Calculated elastic constant C44 and Young's modulus for crystals of space group R-3m

This table holds elastic constant C44 and Young's modulus of 14 crystals of space group R-3m, each computed with MACE-MPA-0 using MACE.

```
crystal     C44 (GPa)  Young's modulus (GPa)
AgSnBi             17                   20.8
CaAg4As2           19                   52.0
Mg4CdTe4Se         20                   56.2
Cd7Se5S2           29                   71.0
Ni4CuPdSn2         29                   79.7
Ge2SeS             52                   83.9
Si3Ge              40                  116.0
Cr4MoN5            77                  137.9
Zr2W3N5            75                  140.2
Zr4HfO10          157                  229.4
Sc5PN4            120                  282.3
Zr4Ti2NbN7        155                  325.2
SiGe5N8           144                  381.8
Hf3Ta5C8          246                  562.4
```

The Young's modulus and the elastic constant C44 tend to rise together, with some exceptions. Not every pair follows this. For SiGe5N8 the Young's modulus is 381.8 GPa, for Zr4HfO10 it is 229.4 GPa, yet the elastic constant C44 of SiGe5N8, at 144 GPa, is lower than the 157 GPa of Zr4HfO10. Crystals that contain selenium, 3 in all, show a mean elastic constant C44 of 34 GPa. For the others the mean is 98 GPa. Caveat: the calculations say nothing on whether all these crystals can be made, and some are paper crystals only.